Each row gives one of 8 crystals of two elements. The columns hold the volume per atom, formation energy and density, as calculated with SevenNet-l3i5 in SevenNet.

```
crystal,structure,volume per atom (Å³),formation energy (eV/atom),density (g/cm³)
BeCl2,P3_121,21.7,-1.41,2.035
SiSn,R-3m,27.5,0.17,4.432
InP,rock salt,21.3,0.00,5.693
TbTe,WC type,29.9,-1.33,7.957
HgTe,P3_121,33.2,-0.12,8.206
CoCu,P2/m,11.4,0.10,8.931
Ga3Os,P4_2/mnm,18.4,-0.26,9.028
VPd3,Cu3Au type,14.9,-0.23,10.313
```

The formation energy is highest for SiSn, with 0.17 eV/atom. It is lowest for BeCl2, with -1.41 eV/atom. In this set, the formation energy does not follow the volume per atom in any clear way. BeCl2 and InP match closely in volume per atom (21.7 Å³, 21.3 Å³). Their formation energy values of -1.41 eV/atom and 0.00 eV/atom do not.